Computed Young's modulus, density of states near the Fermi level, volume per atom and Fermi velocity of elemental crystals

All 10 elemental crystals in the table were run through ABINIT with PBE to obtain their Young's modulus, density of states near the Fermi level, volume per atom and Fermi velocity.

| crystal | Young's modulus (GPa) | DOS within 0.2 eV of the Fermi level (states/eV per atom) | volume per atom (Å³) | mean Fermi velocity (×10⁵ m/s) |
|---|---|---|---|---|
| Au (fcc) | 54.20 | 0.29 | 18.0 | 13.260 |
| Ge (Pm-3m) | 63.24 | 0.48 | 19.9 | 14.102 |
| Ir (fcc) | 554.90 | 0.96 | 14.5 | 7.574 |
| Na (bcc) | 7.29 | 0.46 | 37.1 | 10.873 |
| K (bcc) | 3.28 | 0.74 | 73.9 | 8.368 |
| Ta (bcc) | 177.12 | 1.35 | 18.3 | 5.872 |
| Ti (fcc) | 98.29 | 1.72 | 17.4 | 3.367 |
| Ba (bcc) | 13.29 | 1.26 | 63.9 | 3.711 |
| Re (fcc) | 478.89 | 0.86 | 15.0 | 7.226 |
| Sn (Pm-3m) | 34.85 | 0.60 | 29.5 | 13.256 |

As a rule, though with exceptions, the Young's modulus is lower in crystals whose volume per atom is larger. Compared with Au, Ge has a larger volume per atom, 19.9 Å³ against 18.0 Å³, and nevertheless a higher Young's modulus, 63.24 GPa against 54.20 GPa.